VASP 6.6.1 was used with PBE to calculate the formation energy and maximum atomic spin moment of the 8 crystals that contain oxygen tabulated below. Please note that the mean atomic mass is fixed by the formula alone and is not one of the calculated quantities.

| crystal | mean atomic mass (u) | formation energy (eV/atom) | max. spin moment of an atom (μB) |
|---|---|---|---|
| LaFeBiO (P4/nmm) | 104.93 | -1.477 | 2.69 |
| MnCdPb2O4 (P4/mmm) | 80.72 | -1.072 | 2.62 |
| CaEuHfTiO6 (F-43m) | 51.44 | -3.203 | 6.56 |
| GeNi2O4 (spinel) | 36.29 | -1.107 | 1.56 |
| TiRuO4 (P2_1/c) | 35.49 | -1.817 | 0.47 |
| Fe4O5 (Cmcm) | 33.71 | -1.031 | 3.80 |
| FeCoO3 (R-3) | 32.55 | -1.109 | 3.29 |
| Li3Ti2SbO6 (C2/m) | 27.86 | -2.103 | 0.83 |

There is no discernible trend connecting mean atomic mass with maximum atomic spin moment in this set. At 6.56 μB, the maximum atomic spin moment of CaEuHfTiO6 is the largest in the table, whereas that of TiRuO4, at 0.47 μB, is the smallest.